Calculated shear modulus, elastic constant C11 and band gap for crystals that contain oxygen

For 10 crystals that contain oxygen, the table gives the shear modulus, elastic constant C11 and band gap as calculated with PBEsol in VASP.

```
crystal,structure,shear modulus (GPa),C11 (GPa),band gap (eV)
Zr2CO,R-3m,123,390.4,0.00
Zn4SiGeO8,P3m1,30,150.6,1.88
BaSb2O6,P-31m,42,205.1,3.01
ZrGeO3,cubic perovskite,69,342.8,1.38
LuCuO3,cubic perovskite,85,386.8,0.00
BaCaC2O6,R-3m,21,130.2,4.18
YTiO3,cubic perovskite,64,380.3,0.00
Yb3SnO,Pm-3m,61,152.2,0.00
CsSbO3,cubic perovskite,93,246.3,0.00
NaNbO3,R3c,54,214.0,2.67
```

On the whole, the shear modulus is lower where the band gap is larger. The tendency does not hold for ZrGeO3 and Yb3SnO: ZrGeO3 has the larger band gap, 1.38 eV against 0.00 eV, but a higher shear modulus, 69 GPa against 61 GPa.